Computed densities for a set of crystals of space group R-3c that contain oxygen

This section turns to 13 crystals of space group R-3c that contain oxygen, whose densities were computed with SevenNet-l3i5 as implemented in SevenNet and are listed in the table that follows. The column of mean atomic masses stands apart from the rest, as these values follow from the formula rather than from the calculations.

| crystal | density (g/cm³) | mean atomic mass (u) |
|---|---|---|
| ScBO3 | 3.4 | 20.8 |
| MnCO3 | 3.5 | 23.0 |
| CaGeO3 | 3.6 | 32.1 |
| TiBO3 | 3.7 | 21.3 |
| FeCO3 | 3.8 | 23.2 |
| Sr3LiNbO6 | 4.7 | 41.7 |
| Y2O3 | 5.0 | 45.2 |
| LiZn3SbO6 | 5.3 | 38.3 |
| YGaO3 | 6.0 | 41.3 |
| Zr3O | 6.6 | 72.4 |
| LiTaO3 | 7.1 | 47.2 |
| LuYO3 | 7.3 | 62.4 |
| Hf3O | 13.1 | 137.9 |

- As a rough tendency, rather than a strict rule, the density is higher for those crystals whose mean atomic mass is higher.
- The comparison between Sr3LiNbO6 and LiZn3SbO6 does not fit this picture. The mean atomic mass of Sr3LiNbO6 is 41.7 u, higher than the 38.3 u of LiZn3SbO6, but the density of Sr3LiNbO6 is lower, at 4.7 g/cm³ compared with 5.3 g/cm³.
- That Sr3LiNbO6 is less dense than LiZn3SbO6 even though its atoms are heavier is explained by the room they occupy: 14.588 Å³ per atom in Sr3LiNbO6, compared with 12.079 Å³ in LiZn3SbO6.
- Likewise, Y2O3 has a higher mean atomic mass than YGaO3, with 45.2 u as opposed to 41.3 u, but its density is lower: 5.0 g/cm³ for Y2O3 and 6.0 g/cm³ for YGaO3.
- The volume per atom of Y2O3, 14.963 Å³, exceeds that of YGaO3, 11.390 Å³, by enough to make Y2O3 the less dense crystal, even though its atoms are heavier on average.
- The highest density in the table is found for Hf3O, namely 13.1 g/cm³, and the lowest for ScBO3, namely 3.4 g/cm³.